## Calculated transverse speed of sound and density for crystals of space group Cm that contain antimony

We ran PBEsol calculations in VASP 6.6.1 for 9 crystals of space group Cm that contain antimony. The table shows the resulting transverse speed of sound and density.

| crystal | transverse speed of sound (km/s) | density (g/cm³) |
|---|---|---|
| Al2GaSbP2 | 3.292 | 3.712 |
| AlIn3SbAsP2 | 2.441 | 4.876 |
| Al5SbAs3P | 3.237 | 3.615 |
| Al4Sb3As | 2.732 | 4.119 |
| Al2In3SbP4 | 2.789 | 4.291 |
| Mg6BiSb3 | 2.020 | 4.558 |
| AlGaSbAs | 2.650 | 4.725 |
| Ba2Mg4Sb3As | 2.481 | 4.447 |
| Al2GaInSb4 | 2.330 | 4.961 |

Al2GaInSb4 has the highest density here (4.961 g/cm³). Al5SbAs3P has the lowest (3.615 g/cm³). Where the density is higher, the transverse speed of sound is usually lower. AlIn3SbAsP2 and Mg6BiSb3 go against this tendency. AlIn3SbAsP2 has the higher density (4.876 g/cm³ against 4.558 g/cm³), but its transverse speed of sound is higher (2.441 km/s against 2.020 km/s). Averaged over the 3 crystals that contain indium, the density is 4.709 g/cm³. For the rest it is 4.196 g/cm³.